Calculated values of the formation energy, density and volume per atom follow for 11 crystals that contain zinc. The method is PBE, and the program is SIESTA. The mean atomic mass requires no calculation beyond the formula.

```
crystal       structure  formation energy (eV/atom)  density (g/cm³)  volume per atom (Å³)  mean atomic mass (u)
Cu2ZnSnS4           I-4                     -0.5116            4.430                 20.59                    55
LiYZn6P5           I4mm                     -0.2871            4.457                 18.43                    49
MgZn2GeO4         P-42m                     -1.5231            4.487                 13.49                    36
ZnCd5S6            P31m                     -0.7104            4.508                 25.16                    68
ZnSe           P4_2/mnm                     -0.6189            4.863                 24.65                    72
Mg3ZnCdO5          P2/m                     -2.2297            5.173                 10.62                    33
ZnSnO2            P-6m2                     -0.9357            5.595                 16.03                    54
ZnAlPd     half-Heusler                     -0.4356            6.281                 17.52                    66
Zn4CuAs3          P-6m2                      0.1250            6.290                 18.14                    69
ZnSnO2             C2/m                     -1.0961            6.565                 13.66                    54
CaZn9Co2         P6/mmm                     -0.0544            7.066                 14.62                    62
```

Highest value of volume per atom: ZnCd5S6, 25.16 Å³. Lowest value: Mg3ZnCdO5, 10.62 Å³. Crystals with a larger volume per atom mostly have a higher mean atomic mass as well. An exception: LiYZn6P5, with a larger volume per atom than CaZn9Co2 (18.43 Å³ against 14.62 Å³), has a mean atomic mass of 49 u, which is lower than the 62 u of CaZn9Co2. PBE usually gives volumes slightly larger than measured ones, and so densities slightly too low. It should be kept in mind that these calculations do not decide whether all of the crystals can be made, and that some exist only on paper.